Crystals of three elements: mean nearest-neighbour distance and density

For 13 crystals of three elements, we calculated the mean nearest-neighbour distance and density with PBEsol in Quantum ESPRESSO, and the results are gathered in the table below. The mean atomic mass follows from the formula and does not depend on the calculations.

```
crystal   structure  mean atomic mass (u)  mean nearest-neighbour distance (Å)  density (g/cm³)
Cs4Cl3F       Pm-3m                 82.12                                3.368            3.570
Y5AlAs6       P-6m2                 76.75                                2.758            4.504
Al4CuRu        I422                 45.42                                2.541            5.019
Rb2PtC2       P-3m1                 78.01                                2.154            5.050
SiGe3Sn4       P3m1                 90.10                                2.626            5.308
TaNb3O10         Cm                 44.26                                1.927            5.344
In2SnO5        Pnma                 53.54                                2.023            6.295
BaGeO3         R-3m                 51.59                                2.094            6.611
GaIn5N6        P3m1                 60.66                                2.101            6.787
Hg6Te5Se       P3m1                160.04                                2.784            7.860
CaCd9Co2     P6/mmm                 97.47                                2.773            8.209
Ir3WO8          R-3                 74.04                                1.982           12.583
TiTaW2        P-3m1                149.12                                2.709           15.408
```

Among these crystals, Cs4Cl3F has the largest mean nearest-neighbour distance, at 3.368 Å, and TaNb3O10 the smallest mean nearest-neighbour distance, at 1.927 Å. Crystals with a larger mean nearest-neighbour distance mostly have a higher mean atomic mass as well, although this is a tendency rather than a strict rule. Compare Al4CuRu with Ir3WO8. Although the mean nearest-neighbour distance of Al4CuRu (2.541 Å) is larger than that of Ir3WO8 (1.982 Å), the mean atomic mass of Al4CuRu (45.42 u) is lower than that of Ir3WO8 (74.04 u). Hg6Te5Se and CaCd9Co2 have nearly the same mean nearest-neighbour distance (2.784 Å and 2.773 Å), yet their values of mean atomic mass differ clearly: 160.04 u against 97.47 u.